### Calculated gap between filled and empty levels and maximum atomic spin moment of point defects in crystals that contain oxygen

This table covers 12 point defects in crystals that contain oxygen. For each, it gives the gap between filled and empty levels and maximum atomic spin moment, calculated with r2SCAN+rVV10 in the unnamed plane-wave code. The structures come from an earlier relaxation with HSE06.

```
crystal	crystal structure	defect	gap between filled and empty levels (eV)	max. spin moment of an atom (μB)
MgWO4	P2/c	P-doped, cell of 24 atoms	1.023	0.37
PbTiO3	P2_1/m	Bi-doped, cell of 30 atoms	0.811	0.17
AuPO4	C2/c	Pt-doped, cell of 36 atoms	0.506	0.50
BaO	NiAs type	P-doped, cell of 48 atoms	0.792	0.62
SrAl4O7	C2/c	Pb-doped, cell of 48 atoms	0.805	0.26
La2MgHfO6	P2_1/c	N-doped, cell of 40 atoms	1.311	0.69
TaNO	C2/m	Ge-doped, cell of 36 atoms	0.899	0.57
Ba2LaRuO6	R-3	S-doped, cell of 30 atoms	0.850	1.80
BaNi2As2O8	R-3	Ir-doped, cell of 52 atoms	1.088	1.70
Nb2O5	C2/c	Sc-doped, cell of 28 atoms	1.004	0.74
CaGe2O5	Pbam	P-doped, cell of 32 atoms	1.077	0.42
LiLa2FeO6	R-3	8.33% S	0.607	2.47
```

No clear trend connects the maximum atomic spin moment with the gap between filled and empty levels in this set. For maximum atomic spin moment, LiLa2FeO6 with 8.33% S stands at the top with 2.47 μB. Bi-doped PbTiO3 stands at the bottom with 0.17 μB.